### Table of volume per atom and effective electron mass for crystals that contain lead

Each row gives one of 11 crystals that contain lead, with the volume per atom and effective electron mass calculated with PBE in VASP 6.6.1. Volumes from PBE are usually slightly larger than measured ones, which makes the densities slightly too low.

| crystal | volume per atom (Å³) | electron mass (mₑ) |
|---|---|---|
| Cd3PbTe4 (R3m) | 39.09 | 0.16 |
| Pb2SeS (Imma) | 28.57 | 0.16 |
| BaSr2Sn4PbO12 (I4/mmm) | 14.11 | 0.18 |
| SrTiSnPbO6 (P4_2/mmc) | 13.17 | 0.37 |
| BaHfSnPbO6 (I-4) | 14.40 | 0.41 |
| Ba3Ti2PbO9 (Cmmm) | 14.06 | 0.47 |
| Zn3PbTe4 (P3m1) | 33.38 | 0.54 |
| Pb2SO5 (C2/m) | 16.55 | 0.59 |
| TiPbS3 (Amm2) | 23.67 | 0.66 |
| BaZr2PbO6 (Cm) | 15.11 | 0.66 |
| Sc2PbB2S7 (R32) | 30.19 | 2.49 |

No clear link between the effective electron mass and the volume per atom appears in these data. Cd3PbTe4 has the largest volume per atom in the table (39.09 Å³). The smallest belongs to SrTiSnPbO6 (13.17 Å³). A mean volume per atom of 14.57 Å³ holds for the 6 crystals that contain oxygen, and one of 30.98 Å³ for the others.